For 14 crystals of space group Cm that contain selenium, we calculated the Young's modulus and maximum zone-centre phonon frequency without LO shift with PET-MAD-S 1.6+D3(BJ), using UPET 0.3.1. The results are collected in the table.

| crystal | Young's modulus (GPa) | max. phonon at Γ, no LO shift (cm⁻¹) |
|---|---|---|
| Cd2Hg2Te3Se | 29.1 | 164.4 |
| BiSb3Te5Se | 41.8 | 176.7 |
| BiSb3Te4Se2 | 43.1 | 179.2 |
| InSbTe2Se | 27.8 | 188.1 |
| Sb4TeSe5 | 52.6 | 201.5 |
| Sb4Te4SeS | 47.5 | 228.6 |
| In4TeSeS2 | 35.4 | 294.6 |
| Ga2In4Se5S | 43.9 | 315.4 |
| Ga6TeSe3S2 | 47.9 | 324.6 |
| Mo5Te2Se8 | 70.9 | 347.0 |
| TiPt2Se4S2 | 56.2 | 350.0 |
| AlGa2Tl3Se3S3 | 45.3 | 360.4 |
| W2SnSe2S4 | 75.4 | 411.9 |
| ZnCu2SiSeS3 | 85.1 | 477.2 |

The highest Young's modulus in the table belongs to ZnCu2SiSeS3 and the lowest Young's modulus to InSbTe2Se. The maximum zone-centre phonon frequency without LO shift and the Young's modulus tend to move together in this table, although not every pair of crystals follows the pattern. Not every pair fits. Take Ga2In4Se5S (maximum zone-centre phonon frequency without LO shift 315.4 cm⁻¹, Young's modulus 43.9 GPa) and Sb4TeSe5 (maximum zone-centre phonon frequency without LO shift 201.5 cm⁻¹, Young's modulus 52.6 GPa): Ga2In4Se5S has the higher maximum zone-centre phonon frequency without LO shift, yet its Young's modulus is lower. Among the crystals in the table, 3 contain indium. Their mean Young's modulus is 35.7 GPa, compared with 54.1 GPa for all others.